The table below lists the refractive index and formation energy of 9 crystals of three elements, all calculated with r2SCAN in the unnamed code.

| crystal | structure | long-wavelength refractive index | formation energy (eV/atom) |
|---|---|---|---|
| ScGaO3 | R-3c | 2.13 | -2.84 |
| HfSn3O8 | C222 | 1.94 | -2.27 |
| MgZn4O5 | C2/m | 2.08 | -1.82 |
| Cs3NbO8 | I-42m | 1.68 | -1.54 |
| Mg6Se5S | P-62m | 2.38 | -1.48 |
| LiGaS2 | I-42d | 2.14 | -1.21 |
| Be4Se3O | P-43m | 2.34 | -1.16 |
| TaCu3S4 | P-43m | 2.41 | -0.74 |
| AlGaSe5 | I-4 | 2.94 | -0.56 |

Comparing the columns, crystals with a higher formation energy mostly have a higher refractive index as well. Compare Cs3NbO8 and ScGaO3. Cs3NbO8 has the higher formation energy, -1.54 eV/atom against -2.84 eV/atom. But its refractive index, 1.68, is lower than the 2.13 of ScGaO3.